The minimum optical phonon frequency, mean nearest-neighbour distance and elastic constant C44 of crystals of space group R3 from calculation

The table lists the minimum optical phonon frequency, mean nearest-neighbour distance and elastic constant C44 of 18 crystals of space group R3. I calculated all values with PET-OMat-S in UPET.

```
crystal    min. optical phonon at Γ (cm⁻¹)  mean nearest-neighbour distance (Å)  C44 (GPa)
TaWMoAs3                               118                                2.578        160
Ru4SiSn3                                92                                2.533         48
Al5Cu5Ru2                               79                                2.533         57
Co3PdSi4                               129                                2.345         77
V3Al3P8                                 64                                2.303         16
Ta3MoO6                                123                                2.099        127
Hf3Sn3N8                                70                                2.057         33
ZrFe2PbO6                               85                                2.056         43
FeRuSb2O6                               80                                2.051         15
HfFe2PbO6                               77                                2.050         43
Sc2FeRuO6                              171                                2.039         57
TiRu2BiO6                               93                                2.037         49
TiFe2PbO6                               80                                2.017         41
HfMnNi2O6                              149                                1.980         80
Ti2FeRuO6                               87                                1.952         16
Ti2FeNiO6                              156                                1.922         51
Zr3Si3N8                               106                                1.813         81
VZn2BO6                                104                                1.665         26
```

Where the elastic constant C44 is higher, the minimum optical phonon frequency is mostly higher too. Against this trend, Al5Cu5Ru2 has a minimum optical phonon frequency of 79 cm⁻¹, which is lower than the 104 cm⁻¹ of VZn2BO6, although its elastic constant C44 of 57 GPa is higher than the 26 GPa of VZn2BO6.

TaWMoAs3 and Sc2FeRuO6 likewise do not follow the tendency. With 160 GPa against 57 GPa, TaWMoAs3 has the higher elastic constant C44, while its minimum optical phonon frequency, 118 cm⁻¹, is lower than the 171 cm⁻¹ of Sc2FeRuO6. In this set, TaWMoAs3 has the highest elastic constant C44 and FeRuSb2O6 the lowest elastic constant C44, with values of 160 GPa and 15 GPa. The elastic constant C44 hardly differs between HfMnNi2O6 (80 GPa) and Zr3Si3N8 (81 GPa), while the minimum optical phonon frequency does: 149 cm⁻¹ against 106 cm⁻¹.